For this table we calculated the maximum zone-centre phonon frequency without LO shift and basal-plane product of resistivity and mean free path of 6 crystals that contain germanium, using PBEsol as implemented in Quantum ESPRESSO 7.5.

```
crystal,"max. phonon at Γ, no LO shift (cm⁻¹)",basal-plane product of resistivity and mean free path (×10⁻¹⁶ Ω m²)
MoSiGe (I4mm),363.1,61.8
WSiGe (I4mm),370.8,48.7
PdPtGe (I-4m2),232.8,17.5
VSiGe (I4mm),335.8,11.3
Nb2Ge (CdI2 type),280.1,11.0
PdSiGe (I-4m2),228.9,8.5
```

Looking at basal-plane product of resistivity and mean free path and maximum zone-centre phonon frequency without LO shift side by side, most crystals with a larger basal-plane product of resistivity and mean free path also show a higher maximum zone-centre phonon frequency without LO shift. One exception is MoSiGe. Its basal-plane product of resistivity and mean free path is larger than that of WSiGe (61.8 ×10⁻¹⁶ Ω m² against 48.7 ×10⁻¹⁶ Ω m²), yet its maximum zone-centre phonon frequency without LO shift is lower (363.1 cm⁻¹ against 370.8 cm⁻¹). The largest basal-plane product of resistivity and mean free path in this set belongs to MoSiGe (61.8 ×10⁻¹⁶ Ω m²). The smallest belongs to PdSiGe (8.5 ×10⁻¹⁶ Ω m²).